## Calculated band gaps of crystals that contain sulfur

The band gaps of 13 crystals that contain sulfur are shown below. They were computed with SIESTA at the vdW-DF-cx level. The geometries come from an earlier relaxation with r2SCAN. The mean atomic mass comes from the formula alone, not from the calculations.

| crystal | mean atomic mass (u) | band gap (eV) |
|---|---|---|
| GaIn3S4 (I-42m) | 67.80 | 0.18 |
| CuAgS (Cmcm) | 67.83 | 0.33 |
| In2GeTe2S2 (I-4m2) | 88.80 | 0.00 |
| HgS (R3m) | 116.33 | 0.00 |
| GeBi2Te2S2 (I-4m2) | 115.70 | 0.00 |
| GeAs2Te2S2 (I-4m2) | 77.40 | 0.00 |
| ReMoTe2S2 (Imm2) | 100.25 | 0.00 |
| SnS2 (Fd-3m) | 60.94 | 1.14 |
| ZnS (P6_3mc) | 48.72 | 2.39 |
| LiSbS3 (R3c) | 44.98 | 0.51 |
| ZnS (rock salt) | 48.72 | 0.00 |
| Mg2Zn3SeS4 (I-4m2) | 45.20 | 2.53 |
| ZnCd2SeS2 (I-4m2) | 72.22 | 1.11 |

The mean atomic mass and the band gap tend to move in opposite directions. A higher mean atomic mass usually goes with a smaller band gap. ZnCd2SeS2 and ZnS (rock salt) are an exception. ZnCd2SeS2 has the higher mean atomic mass (72.22 u against 48.72 u). Yet its band gap is larger, at 1.11 eV against 0.00 eV. The mean band gap is 1.51 eV for the 4 crystals that contain zinc. It is 0.24 eV for the rest. LiSbS3 and Mg2Zn3SeS4 have nearly the same mean atomic mass, 44.98 u and 45.20 u. Their band gap differs clearly, at 0.51 eV and 2.53 eV.